# Calculated density of states near the Fermi level, maximum atomic spin moment and degree of spin polarisation near the Fermi level of crystals that contain oxygen

r2SCAN calculations performed in the unnamed code provide the density of states near the Fermi level, maximum atomic spin moment and degree of spin polarisation near the Fermi level of the 11 crystals that contain oxygen collected here. Prior to these calculations, all structures were relaxed with LDA.

| crystal | structure | DOS within 0.2 eV of the Fermi level (states/eV per atom) | max. spin moment of an atom (μB) | degree of spin polarisation (%) |
|---|---|---|---|---|
| YTiO3 | R3c | 0.3 | 0.621 | 99.98 |
| TiAlO3 | R3c | 0.5 | 0.702 | 100.00 |
| TiVO4 | Cmmm | 0.4 | 0.796 | 100.00 |
| HfVO4 | P-4m2 | 0.2 | 0.884 | 100.00 |
| BaRu2PbO6 | Imm2 | 0.2 | 1.064 | 91.38 |
| BaCaRu2O6 | Imm2 | 0.3 | 1.066 | 98.51 |
| BaSrRu2O6 | Imm2 | 0.2 | 1.083 | 92.11 |
| TiVO3 | R3c | 0.4 | 1.645 | 24.47 |
| Cr2SeO | P-4m2 | 0.1 | 2.339 | 5.43 |
| Fe2SeO | I-4m2 | 0.6 | 3.071 | 45.05 |
| Mn2SeO | I-4m2 | 0.4 | 3.256 | 31.34 |

A larger maximum atomic spin moment is, for most entries, accompanied by a lower degree of spin polarisation near the Fermi level. This does not apply to every pair. TiVO4 has a larger maximum atomic spin moment than YTiO3 (0.796 μB and 0.621 μB) and nevertheless a higher degree of spin polarisation near the Fermi level (100.00 % and 99.98 %). Fe2SeO and TiVO3 form another such case. With 3.071 μB, Fe2SeO has a larger maximum atomic spin moment than TiVO3 with 1.645 μB, but its degree of spin polarisation near the Fermi level is higher, at 45.05 % against 24.47 %.